### Formation energy and band gap of crystals that contain aluminium

This table holds formation energy and band gap for 18 crystals that contain aluminium, all calculated in Quantum ESPRESSO 7.5 at the PBEsol level.

```json
[
  {"crystal": "Sr4Al6O13", "structure": "I-43m", "formation energy (eV/atom)": -3.05, "band gap (eV)": 3.39},
  {"crystal": "CaTiAl2O6", "structure": "R32", "formation energy (eV/atom)": -2.97, "band gap (eV)": 2.26},
  {"crystal": "LiHf2AlO6", "structure": "Pmm2", "formation energy (eV/atom)": -2.93, "band gap (eV)": 2.19},
  {"crystal": "Li2AlRhO4", "structure": "P-3m1", "formation energy (eV/atom)": -1.81, "band gap (eV)": 1.22},
  {"crystal": "Al5GaN6", "structure": "Pm", "formation energy (eV/atom)": -1.33, "band gap (eV)": 3.09},
  {"crystal": "AlCo2CuO4", "structure": "C2/m", "formation energy (eV/atom)": -1.09, "band gap (eV)": 0.00},
  {"crystal": "ScAl2InSe6", "structure": "Cm", "formation energy (eV/atom)": -0.90, "band gap (eV)": 1.00},
  {"crystal": "Al2Cu2SeS3", "structure": "C2", "formation energy (eV/atom)": -0.77, "band gap (eV)": 1.45},
  {"crystal": "TiAl2Ru", "structure": "F-43m", "formation energy (eV/atom)": -0.56, "band gap (eV)": 0.48},
  {"crystal": "Al3Ni4Sn", "structure": "Im-3m", "formation energy (eV/atom)": -0.47, "band gap (eV)": 0.00},
  {"crystal": "AlIn3N4", "structure": "Pm", "formation energy (eV/atom)": -0.36, "band gap (eV)": 0.35},
  {"crystal": "MgSc2AlAg4", "structure": "P4/nmm", "formation energy (eV/atom)": -0.34, "band gap (eV)": 0.00},
  {"crystal": "TiAl2Ag", "structure": "P4/mmm", "formation energy (eV/atom)": -0.33, "band gap (eV)": 0.00},
  {"crystal": "Al3Sb2P", "structure": "Cmc2_1", "formation energy (eV/atom)": -0.25, "band gap (eV)": 1.23},
  {"crystal": "Al4Co3", "structure": "C2/m", "formation energy (eV/atom)": -0.21, "band gap (eV)": 0.00},
  {"crystal": "Y3Al4Ni", "structure": "Im-3m", "formation energy (eV/atom)": -0.19, "band gap (eV)": 0.00},
  {"crystal": "Al8Sn3C3", "structure": "C2/m", "formation energy (eV/atom)": 0.23, "band gap (eV)": 0.00},
  {"crystal": "Al6C5", "structure": "C2/m", "formation energy (eV/atom)": 0.25, "band gap (eV)": 0.00}
]
```

The band gap of Li2AlRhO4 and Al3Sb2P is almost equal, 1.22 eV and 1.23 eV. Their formation energy differs clearly: -1.81 eV/atom against -0.25 eV/atom. As a rule, the formation energy is lower in crystals whose band gap is larger. The tendency does not hold for Al3Sb2P and AlCo2CuO4. Despite a larger band gap (1.23 eV against 0.00 eV), Al3Sb2P has a higher formation energy, -0.25 eV/atom against -1.09 eV/atom. PBEsol tends to give band gaps below the measured values.